Computed maximum atomic spin moment and Poisson's ratio for a set of crystals of two elements

The table lists the maximum atomic spin moment and Poisson's ratio of 8 crystals of two elements, which I calculated with PBE in VASP.

| crystal | max. spin moment of an atom (μB) | Poisson's ratio |
|---|---|---|
| Co2Ag (CdI2 type) | 1.72 | 0.312 |
| NiPd (Pmmn) | 0.81 | 0.348 |
| TiAg3 (Cu3Au type) | 1.36 | 0.414 |
| FePt3 (Cu3Au type) | 3.21 | 0.330 |
| Mg7Ti (Fm-3m) | 1.10 | 0.272 |
| CoAu3 (Cu3Au type) | 1.92 | 0.440 |
| Co3Cu (Cu3Au type) | 1.71 | 0.308 |
| FeNi3 (Cu3Au type) | 2.90 | 0.290 |

There is no clear pattern connecting the Poisson's ratio with the maximum atomic spin moment in these data. The maximum atomic spin moment ranges from 0.81 μB for NiPd to 3.21 μB for FePt3.